The table below lists distance to the site's neighbours, maximum gap near the Fermi level and change in volume per atom for 19 point defects in crystals that contain oxygen, calculated with PBE in VASP.

| crystal | crystal structure | defect | mean distance to neighbours (Å) | max. gap near the Fermi level (eV) | change in volume (%) |
|---|---|---|---|---|---|
| MgZn3O4 | Pm | 12.5% N | 1.98 | 0.8 | −0.30 |
| SrTiO3 | cubic perovskite | 25% Bi | 2.15 | 0.5 | 8.70 |
| Na2HgO2 | I4/mmm | Zn-doped, cell of 25 atoms | 2.17 | 1.1 | −2.40 |
| CaMoO4 | I4_1/a | 12.5% N | 1.84 | 2.0 | 1.32 |
| BaLaGaO4 | P2_12_12_1 | Cd-doped, cell of 28 atoms | 2.17 | 3.1 | 1.63 |
| BaSrTi2O6 | Imm2 | Zr-doped, cell of 40 atoms | 2.09 | 2.4 | 2.23 |
| BaCaW2O8 | I-4 | Cl-doped, cell of 24 atoms | 2.44 | 3.0 | 5.52 |
| MgSiO3 | C2/m | Li-doped, cell of 30 atoms | 2.15 | 4.5 | 0.31 |
| Zr3HfO8 | Amm2 | Sc-doped, cell of 24 atoms | 2.11 | 4.1 | −0.08 |
| TaSbO5 | Pm | Ti-doped, cell of 28 atoms | 2.00 | 1.7 | −0.44 |
| Ba2LaTaO6 | R-3 | 16.7% N | 2.06 | 2.2 | 1.83 |
| K2TaNbO6 | R3m | Zr-doped, cell of 40 atoms | 2.10 | 2.3 | 1.66 |
| MgZnAl4O8 | F-43m | Si-doped, cell of 28 atoms | 1.84 | 3.9 | 1.36 |
| BaTiO3 | Amm2 | 16.7% Ga | 2.00 | 2.2 | 0.96 |
| AlInCu2O4 | R-3m | Hg-doped, cell of 32 atoms | 2.29 | 0.4 | 0.88 |
| SnSiO4 | Cmmm | 25% Ga | 2.02 | 1.7 | 3.56 |
| TaNO | P2_1/c | S-doped, cell of 24 atoms | 2.36 | 1.7 | 5.03 |
| MgZn4O5 | R3m | 8.33% Ga | 1.91 | 0.6 | 0.70 |
| AlGaIn2O6 | P-6m2 | Sn-doped, cell of 30 atoms | 2.14 | 1.4 | 1.27 |

Among these crystals the maximum gap near the Fermi level is largest for Li-doped MgSiO3 (4.5 eV) and smallest for Hg-doped AlInCu2O4 (0.4 eV). No clear connection between the change in volume per atom and the maximum gap near the Fermi level is apparent in these data.